# Crystals that contain aluminium: calculated Young's modulus, elastic constant C13 and elastic constant C11

We calculated the Young's modulus, elastic constant C13 and elastic constant C11 of 11 crystals that contain aluminium with PET-MAD-S 1.6 in UPET 0.3.1. The table gives the values.

```json
[
  {"crystal": "ScAlIn2N4 (P3m1)", "Young's modulus (GPa)": 158.9, "C13 (GPa)": 107, "C11 (GPa)": 235.0},
  {"crystal": "TiAl4Cu (I4/mmm)", "Young's modulus (GPa)": 94.7, "C13 (GPa)": 56, "C11 (GPa)": 88.6},
  {"crystal": "AlGa4InP6 (P3m1)", "Young's modulus (GPa)": 113.1, "C13 (GPa)": 33, "C11 (GPa)": 141.2},
  {"crystal": "Ti2AlPt (P3m1)", "Young's modulus (GPa)": 82.7, "C13 (GPa)": 92, "C11 (GPa)": 144.5},
  {"crystal": "Al4AsP2N (R3m)", "Young's modulus (GPa)": 118.4, "C13 (GPa)": 47, "C11 (GPa)": 144.4},
  {"crystal": "Al2InBSb4 (P3m1)", "Young's modulus (GPa)": 73.2, "C13 (GPa)": 30, "C11 (GPa)": 88.0},
  {"crystal": "AlWBi (I4mm)", "Young's modulus (GPa)": 198.1, "C13 (GPa)": 70, "C11 (GPa)": 224.3},
  {"crystal": "LaAl8Cu4 (I4/mmm)", "Young's modulus (GPa)": 139.0, "C13 (GPa)": 46, "C11 (GPa)": 172.7},
  {"crystal": "AlCuRu2 (Heusler)", "Young's modulus (GPa)": 221.9, "C13 (GPa)": 184, "C11 (GPa)": 364.4},
  {"crystal": "Al5Sb2P3 (R3m)", "Young's modulus (GPa)": 90.2, "C13 (GPa)": 35, "C11 (GPa)": 114.5},
  {"crystal": "ScAl4InN6 (P3m1)", "Young's modulus (GPa)": 220.6, "C13 (GPa)": 110, "C11 (GPa)": 308.1}
]
```

On the whole, the Young's modulus was higher where the elastic constant C11 was higher, although the tendency was not strict. Comparing Ti2AlPt with TiAl4Cu went against the tendency: the elastic constant C11 of Ti2AlPt was higher (144.5 GPa against 88.6 GPa), yet its Young's modulus was lower (82.7 GPa against 94.7 GPa). Of the crystals in the table, AlCuRu2 had the highest elastic constant C11, at 364.4 GPa, and Al2InBSb4 the lowest elastic constant C11, at 88.0 GPa.